Using CP2K 2026.2 at the PBE level, we have calculated the Poisson's ratio and formation energy of 9 crystals that contain gallium, and the table below sets them side by side.

```
crystal,Poisson's ratio,formation energy (eV/atom)
GaBO3 (R-3c),0.272,-2.070
ScGaCu2O4 (P-3m1),0.340,-1.810
SrGa2Pd2 (I4/mmm),0.392,-0.673
YGa3 (Cu3Au type),0.266,-0.534
Y2GaAg (P4/mmm),0.292,-0.488
GaPt3 (Cu3Au type),0.330,-0.433
GaAs (zinc blende),0.221,-0.358
AlGaCo (half-Heusler),0.336,-0.180
GaAgSi (half-Heusler),0.475,0.178
```

Within this set of crystals, the formation energy and the Poisson's ratio vary without any clear connection between them. In the table, GaAgSi has the highest Poisson's ratio and GaAs the lowest, with values of 0.475 and 0.221 respectively.